Films that contain oxygen: surface energy and mean nearest-neighbour distance

The table below lists the surface energy and mean nearest-neighbour distance of 18 films that contain oxygen, calculated with rigid-ion Morse in LAMMPS 22 Jul 2025.

```
crystal        crystal structure    film  surface energy (J/m²)  mean nearest-neighbour distance (Å)
SnSiO4(100)              P-42_1m   4.5 Å                    1.3                                 1.66
Sc2Si2O7(110)               C2/m   5.1 Å                    1.2                                 1.68
TiGeO4(001)              P-42_1m   5.9 Å                    1.7                                 1.74
Al2O3(100)                  C2/m  22.7 Å                    1.7                                 1.74
SiGeO4(010)               Pmn2_1  17.3 Å                    2.1                                 1.80
GeSnO4(100)              P-42_1m   6.9 Å                    2.0                                 1.83
MgGeO3(001)                 C2/m   5.9 Å                    1.2                                 1.85
TiO2(100)               P4_2/mnm  11.5 Å                    1.8                                 1.90
ZrGeO4(100)                 Cmmm   6.6 Å                    2.2                                 1.90
TiSnO4(100)                I-4m2   7.8 Å                    1.7                                 1.91
ZnO(110)             zinc blende   6.5 Å                    1.3                                 1.91
MgZnO2(010)                 Cmmm  11.7 Å                    2.9                                 1.92
ZrTiO4(001)                 P2/c  10.3 Å                    1.4                                 1.94
ZnSnO3(100)                 C2/m   6.3 Å                    1.0                                 1.96
SnO2(001)                   Pbcn   5.2 Å                    1.9                                 1.98
NiO(110)               rock salt   4.4 Å                    2.1                                 2.05
ZrO2(100)               P4_2/mnm   9.8 Å                    2.5                                 2.07
Mg5ZnO6(100)                C2/m  19.0 Å                    1.1                                 2.11
```

Between mean nearest-neighbour distance and surface energy, the table shows no evident trend. Although the mean nearest-neighbour distance of ZnO(110) (1.91 Å) is close to that of MgZnO2(010) (1.92 Å), their surface energy differs clearly, at 1.3 J/m² and 2.9 J/m².